Crystals of space group P-43m that contain nitrogen: lattice parameter a, band gap and density

This table gives 14 crystals of space group P-43m that contain nitrogen with their lattice parameter a, band gap and density, calculated in the unnamed plane-wave code with HSE06.

| crystal | a (Å) | band gap (eV) | density (g/cm³) |
|---|---|---|---|
| CuBC4N4 | 5.437 | 4.8 | 1.8 |
| ScAl3N4 | 4.495 | 4.5 | 3.3 |
| ScB3N4 | 3.953 | 4.2 | 3.6 |
| Sc3AlN4 | 4.742 | 3.7 | 3.4 |
| ScGa3N4 | 4.593 | 3.7 | 5.3 |
| Sc3InN4 | 4.891 | 3.5 | 4.3 |
| ScIn3N4 | 4.952 | 2.1 | 6.1 |
| B4AsN3 | 3.936 | 1.6 | 4.4 |
| AlIn3N4 | 4.822 | 1.5 | 6.3 |
| GaIn3N4 | 4.860 | 1.0 | 6.8 |
| B4As3N | 4.498 | 0.9 | 5.1 |
| In3BN4 | 4.625 | 0.8 | 6.9 |
| ZnGa3N4 | 4.519 | 0.0 | 5.9 |
| Zn3GaN4 | 4.552 | 0.0 | 5.7 |

CuBC4N4 has the largest lattice parameter a at 5.437 Å. B4AsN3 has the smallest lattice parameter a at 3.936 Å. Here lattice parameter a says little about density.